## The ionisation energy and mean nearest-neighbour distance of films with (001) faces

In this section we turn to 10 films with (001) faces, whose ionisation energy and mean nearest-neighbour distance were calculated with WC using SIESTA 5.4.2 and are set out in the table below.

| crystal | crystal structure | film | ionisation energy (eV) | mean nearest-neighbour distance (Å) |
|---|---|---|---|---|
| LiAlO2(001) | P4_12_12 | 9.4 Å | 6.359 | 1.781 |
| CO2(001) | P4_12_12 | 4.2 Å | 8.811 | 1.307 |
| La4Y2O9(001) | C2/m | 8.8 Å | 4.800 | 2.290 |
| SnO2(001) | rutile | 6.4 Å | 6.861 | 2.018 |
| CdSb(001) | Pbca | 17.1 Å | 4.394 | 2.795 |
| HfTiO4(001) | – | 7 Å, O at the surface | 7.071 | 1.915 |
| BaO(001) | rock salt | 5.5 Å | 2.383 | 2.467 |
| WPbO4(001) | I4_1/a | 8.9 Å | 6.896 | 1.925 |
| GeSnO4(001) | – | 8 Å, O at the surface | 7.246 | 1.904 |
| LaNbO4(001) | I4_1/a | 11.5 Å | 6.710 | 1.962 |

Of the crystals listed, CdSb(001) has the largest mean nearest-neighbour distance, 2.795 Å, and CO2(001) the smallest, at 1.307 Å. The ionisation energy broadly moves against the mean nearest-neighbour distance, so that crystals whose mean nearest-neighbour distance is larger tend to have an ionisation energy that is lower. Compare WPbO4(001) and LiAlO2(001). Although the mean nearest-neighbour distance of WPbO4(001) is larger (1.925 Å against 1.781 Å), its ionisation energy (6.896 eV) is higher than the 6.359 eV of LiAlO2(001).